### Calculated mean nearest-neighbour distance and work function of films with (100) faces

Here we look at 8 films with (100) faces. For each one, PBEsol calculations in VASP gave the mean nearest-neighbour distance and work function shown in the table.

| crystal | crystal structure | film | mean nearest-neighbour distance (Å) | work function (eV) |
|---|---|---|---|---|
| NaSn2(100) | Fmmm | 11.6 Å | 3.10 | 3.4 |
| PrAl2Au2(100) | P4/nmm | 4.4 Å | 2.62 | 3.8 |
| RuWO4(100) | Cmmm | 13.5 Å | 1.92 | 5.7 |
| NiPdGe(100) | Pmn2_1 | 3.9 Å | 2.41 | 4.8 |
| BaIn4(100) | – | 7 Å, In at the surface | 3.11 | 3.9 |
| Li10Cd5Cu2Ag3(100) | – | 11 Å, Cu at the surface | 2.68 | 3.7 |
| NaMnSb(100) | P4/nmm | 4.3 Å | 2.73 | 3.3 |
| AlNi(100) | C2/m | 5.3 Å | 2.43 | 4.5 |

The work function ranges from 3.3 eV for NaMnSb(100) up to 5.7 eV for RuWO4(100). Compare the mean nearest-neighbour distance and work function columns: a larger mean nearest-neighbour distance tends to go with a smaller work function. Not every pair follows this. For BaIn4(100) and Li10Cd5Cu2Ag3(100) the mean nearest-neighbour distance is 3.11 Å and 2.68 Å, and the work function is 3.9 eV and 3.7 eV, so BaIn4(100) has the larger mean nearest-neighbour distance but the larger work function.